Point defects in crystals that contain aluminium: defect formation energy, outward shift of the neighbours and maximum shift of a host atom

10 point defects in crystals that contain aluminium with their defect formation energy, outward shift of the neighbours and maximum shift of a host atom, calculated with PET-OMat-S in UPET.

| crystal | crystal structure | defect | defect formation energy (eV) | mean outward shift of neighbours (Å) | max. shift of a host atom (Å) |
|---|---|---|---|---|---|
| MgAl3B8 | P6/mmm | Mg vacancy, cell of 47 atoms | 1.172 | 0.0 | 0.056 |
| AlIn2AsP2 | P3m1 | Al-on-P antisite (next to 1 Al and 3 In), cell of 24 atoms | 2.724 | 0.1 | 0.228 |
| AlGa3SbAs2P | Cm | P vacancy, cell of 31 atoms | 3.079 | -0.1 | 0.785 |
| Ga3AlAs4 | Pmm2 | Al-on-Ga antisite (site 2 of 2), cell of 32 atoms | -0.295 | 0.0 | 0.009 |
| Zr5Al2C3 | R-3m | Al-on-Zr antisite (site 1 of 3), cell of 30 atoms | 3.701 | 0.0 | 0.053 |
| Al2Ga3P5 | R3m | Ga-on-Al antisite (site 1 of 2), cell of 30 atoms | 0.419 | 0.0 | 0.008 |
| Al4CuIr | I422 | Cu vacancy, cell of 23 atoms | 0.859 | 0.0 | 0.042 |
| Al2Ga2As3P | Cm | Ga-on-As antisite (site 3 of 3), cell of 32 atoms | 2.722 | 0.0 | 0.066 |
| InAlSb2 | P3m1 | In-on-Sb antisite (next to 3 Al and 1 In), cell of 36 atoms | 1.581 | 0.0 | 0.109 |
| Zn2Al3GaO8 | R-3m | Zn vacancy, cell of 27 atoms | 6.155 | 0.1 | 0.105 |

Crystals with a higher defect formation energy mostly have a larger maximum shift of a host atom. For the Al-on-Zr antisite in Zr5Al2C3 the defect formation energy is higher than for the In-on-Sb antisite in InAlSb2 (3.701 eV, 1.581 eV), but the maximum shift of a host atom is smaller (0.053 Å, 0.109 Å). The tendency also fails for the Zn vacancy in Zn2Al3GaO8 and the Al-on-P antisite in AlIn2AsP2: with a higher defect formation energy than the Al-on-P antisite in AlIn2AsP2 (6.155 eV against 2.724 eV), the Zn vacancy in Zn2Al3GaO8 still has a smaller maximum shift of a host atom (0.105 Å against 0.228 Å). Averaged over the 4 crystals that contain arsenic, maximum shift of a host atom is 0.272 Å. The remaining crystals average 0.062 Å. Maximum shift of a host atom is largest for the P vacancy in AlGa3SbAs2P (0.785 Å) and smallest for the Ga-on-Al antisite in Al2Ga3P5 (0.008 Å).